The table below lists the calculated elastic constant C44 and Debye temperature of 11 crystals of four elements, obtained with PBEsol in the unnamed code.

| crystal | structure | C44 (GPa) | elastic Debye temperature (K) |
|---|---|---|---|
| Al2GaB3N6 | P3m1 | 114.0 | 966.09 |
| AlGaIn2S6 | R3 | 25.9 | 334.24 |
| LiAl3As2Se2 | P-4m2 | 25.3 | 308.31 |
| Zr2HfAlN4 | I-4m2 | 146.7 | 674.35 |
| Al3NiPtRu | P4mm | 106.3 | 440.91 |
| ZnCd4Te3Se2 | R3m | 13.4 | 178.02 |
| Ti2Al9Ni2Cu2 | P3m1 | 65.5 | 517.86 |
| Ga2In4As3N3 | P3m1 | 23.3 | 260.06 |
| Sr2LaRuO6 | R-3 | 37.5 | 364.89 |
| ZrHfTiN3 | I4mm | 130.1 | 639.04 |
| Na2TaNbO6 | R3 | 53.5 | 489.88 |

The highest Debye temperature in the table belongs to Al2GaB3N6 (966.09 K), and the lowest to ZnCd4Te3Se2 (178.02 K). Broadly, crystals with a higher elastic constant C44 also tend to have a higher Debye temperature. Still, there are departures from the trend, such as Zr2HfAlN4 and Al2GaB3N6. Here Zr2HfAlN4 has the higher elastic constant C44, at 146.7 GPa against 114.0 GPa, while its Debye temperature is lower, at 674.35 K against 966.09 K. As with any such study, the calculations do not show which of these crystals can be made, and some of them have only ever existed on paper.